The volume per atom and maximum atomic spin moment of 13 crystals that contain antimony were obtained from PBE calculations run in VASP, and the results are tabulated here.

\begin{tabular}{lrrr}
\hline
crystal & structure & volume per atom (Å³) & max. spin moment of an atom (μB) \\
\hline
KCrSb4 & Pnma & 30.22 & 3.0 \\
MnCoBiSb3 & Pm & 22.15 & 2.5 \\
K6NiBi3Sb2 & Pmmn & 40.14 & 0.0 \\
Ca3Co3Sb4 & I-42d & 22.29 & 0.9 \\
V4SiSb2 & I4/mcm & 16.31 & 0.0 \\
Ni4Sn3Sb9 & Cm & 24.38 & 0.0 \\
Co3NiSb6As6 & R-3 & 20.82 & 0.0 \\
Y2CoSb2 & P6\_3/mmc & 24.26 & 1.0 \\
FeSbS4 & Cmmm & 20.47 & 2.0 \\
Zr5MnSb9 & P4/n & 23.68 & 3.3 \\
Hf5MnSb2 & I4/mcm & 20.83 & 1.1 \\
MnNiSb & half-Heusler & 17.19 & 3.7 \\
MnPtSb & I-4m2 & 20.35 & 4.0 \\
\hline
\end{tabular}

Sorting the crystals by volume per atom did not bring the maximum atomic spin moments into any clear order. Averaged over the 5 crystals that contain manganese, the maximum atomic spin moment was 2.9 μB. For the rest it was 0.9 μB. The volume per atom of Co3NiSb6As6, 20.82 Å³, was close to that of FeSbS4, 20.47 Å³. Their maximum atomic spin moments differed clearly, however: 0.0 μB against 2.0 μB.